## Calculated band gap and density for a set of crystals that contain germanium

Here we give the band gap and density for 7 crystals that contain germanium. These are calculated values, obtained with vdW-DF-cx in SIESTA.

| crystal | structure | band gap (eV) | density (g/cm³) |
|---|---|---|---|
| ZnGeO2 | P4/nmm | 1.3 | 5.47 |
| TiGeO4 | Cmmm | 1.1 | 5.03 |
| GeSnO2 | P4mm | 0.6 | 5.80 |
| Ge2SnTe3 | Immm | 0.2 | 6.25 |
| LiTlGe | half-Heusler | 0.0 | 6.84 |
| Ge2Sn3C | I-4m2 | 0.0 | 5.73 |
| NiPdGe2 | P2_1/m | 0.0 | 8.63 |

For the other crystals the mean band gap is 0.1 eV, whereas the 3 crystals that contain oxygen average 1.0 eV. In this set, a larger band gap generally comes with a lower density, although the relation is not strict. The trend has exceptions. Ge2SnTe3 has a larger band gap than Ge2Sn3C (0.2 eV against 0.0 eV), yet its density, 6.25 g/cm³, is higher than that of Ge2Sn3C, 5.73 g/cm³.